Crystals of three elements: formation energy and mean nearest-neighbour distance

Listed below are 8 crystals of three elements. Their formation energy and mean nearest-neighbour distance were calculated in the unnamed plane-wave code with PBEsol.

| crystal | structure | formation energy (eV/atom) | mean nearest-neighbour distance (Å) |
|---|---|---|---|
| SiPb6C5 | Cm | 1.1423 | 2.064 |
| Be3CuS4 | P-43m | -0.8187 | 2.116 |
| W3Mo5N8 | C2/m | -0.5246 | 2.150 |
| Co3Ni4Ge4 | P3m1 | -0.2472 | 2.337 |
| BaWS4 | I4_1/a | -1.0271 | 2.358 |
| Ti6Ga2B | P-62m | -0.4701 | 2.509 |
| AlGaSe3 | R-3 | -0.6132 | 2.514 |
| TaInRu2 | Heusler | -0.3220 | 2.728 |

In this table, mean nearest-neighbour distance does not follow formation energy in any clear way. Mean nearest-neighbour distance ranges from 2.064 Å for SiPb6C5 to 2.728 Å for TaInRu2.